# Zinc vacancies and their calculated maximum shift of a host atom and outward shift of the neighbours

For 15 zinc vacancies we calculated the maximum shift of a host atom and outward shift of the neighbours with Stillinger-Weber, using LAMMPS, and the results are collected in the table below.

| crystal | crystal structure | defect | max. shift of a host atom (Å) | mean outward shift of neighbours (Å) |
|---|---|---|---|---|
| Zn3SeS2 | P3m1 | Zn vacancy (next to 4 S), cell of 23 atoms | 0.32 | -0.32 |
| Zn4Te2SeS | Amm2 | Zn vacancy (next to 2 S and 2 Te), cell of 31 atoms | 0.27 | -0.03 |
| ZnHgSeS | R3m | Zn vacancy, cell of 27 atoms | 0.22 | 0.14 |
| Zn2CdSe3 | P3m1 | Zn vacancy (site 2 of 2), cell of 23 atoms | 0.42 | -0.36 |
| Zn2HgTe2Se | I-4m2 | Zn vacancy, cell of 29 atoms | 0.39 | -0.11 |
| Zn6TeSe3S2 | Pm | Zn vacancy (site 1 of 6), cell of 23 atoms | 0.15 | -0.03 |
| Zn6TeSeS4 | P3m1 | Zn vacancy (site 4 of 6), cell of 35 atoms | 0.28 | -0.18 |
| Zn5Te2Se2S | R3m | Zn vacancy (next to 4 Te), cell of 29 atoms | 0.43 | -0.37 |
| Zn2SeS | Cm | Zn vacancy (site 1 of 6), cell of 35 atoms | 0.34 | -0.21 |
| ZnSe | wurtzite | Zn vacancy, +2% biaxial strain in the (0001) plane, cell of 35 atoms | 0.64 | -0.23 |
| ZnCdSeS | Pmm2 | Zn vacancy, cell of 31 atoms | 0.11 | 0.06 |
| ZnCd3Se2S2 | Cm | Zn vacancy, cell of 31 atoms | 0.31 | -0.04 |
| Zn3Te2Se | Cmc2_1 | Zn vacancy (site 1 of 3), cell of 23 atoms | 0.38 | -0.37 |
| ZnHg3Te2Se2 | Cm | Zn vacancy, cell of 31 atoms | 0.42 | -0.05 |
| Zn2TeS | P3m1 | Zn vacancy (next to 3 S and 1 Te), cell of 35 atoms | 0.24 | 0.16 |

At one end of the range sits the Zn vacancy in ZnSe, whose maximum shift of a host atom is 0.64 Å, and at the other end sits the Zn vacancy in ZnCdSeS, with 0.11 Å. On the whole, crystals with a larger maximum shift of a host atom tend to have a smaller outward shift of the neighbours, although the trend is not without exceptions. The Zn vacancy in ZnHg3Te2Se2 and the Zn vacancy in Zn3SeS2 go against this tendency: with a maximum shift of a host atom of 0.42 Å, the Zn vacancy in ZnHg3Te2Se2 exceeds the Zn vacancy in Zn3SeS2 (0.32 Å) in this respect, yet its outward shift of the neighbours, -0.05 Å, is larger than that of the Zn vacancy in Zn3SeS2, -0.32 Å. A further case is the Zn vacancy in ZnSe compared with the Zn vacancy in Zn3Te2Se: the maximum shift of a host atom of the Zn vacancy in ZnSe is larger (0.64 Å against 0.38 Å), and still its outward shift of the neighbours of -0.23 Å is larger than the -0.37 Å found for the Zn vacancy in Zn3Te2Se. Averaged over the 10 crystals that contain sulfur, the maximum shift of a host atom is 0.27 Å, whereas the remaining crystals average 0.45 Å.